### Point defects in crystals that contain titanium: maximum atomic spin moment and maximum gap near the Fermi level

The following 9 point defects in crystals that contain titanium are listed with their maximum atomic spin moment and maximum gap near the Fermi level, as calculated with HSE06 in the unnamed program. The geometries come from an earlier relaxation with r2SCAN.

```
crystal,crystal structure,defect,max. spin moment of an atom (μB),max. gap near the Fermi level (eV)
Hf3TiO8,P-43m,"Y-doped, cell of 48 atoms",0.05,4.98
Zr3TiO8,P-43m,6.25% N,0.55,3.75
HfTiPb2O6,I4mm,"Cu-doped, cell of 40 atoms",0.69,3.29
PbTiO3,P4mm,"P-doped, cell of 40 atoms",0.22,2.51
Li2TiF6,P4_2/mnm,"Bi-doped, cell of 36 atoms",0.15,2.37
Sr2Ti3O8,C2/m,"In-doped, cell of 26 atoms",0.50,2.32
Y2Ti2O7,Fd-3m,"P-doped, cell of 44 atoms",0.37,1.81
HfTi2VO8,Pm,"Ti vacancy (site 1 of 2), cell of 23 atoms",0.68,1.75
ZrTiPb2O6,P4mm,"In-doped, cell of 30 atoms",0.18,1.44
```

The maximum atomic spin moment ranges from 0.05 μB for Y-doped Hf3TiO8 to 0.69 μB for Cu-doped HfTiPb2O6. In this table, the maximum gap near the Fermi level and the maximum atomic spin moment show no clear relation to each other.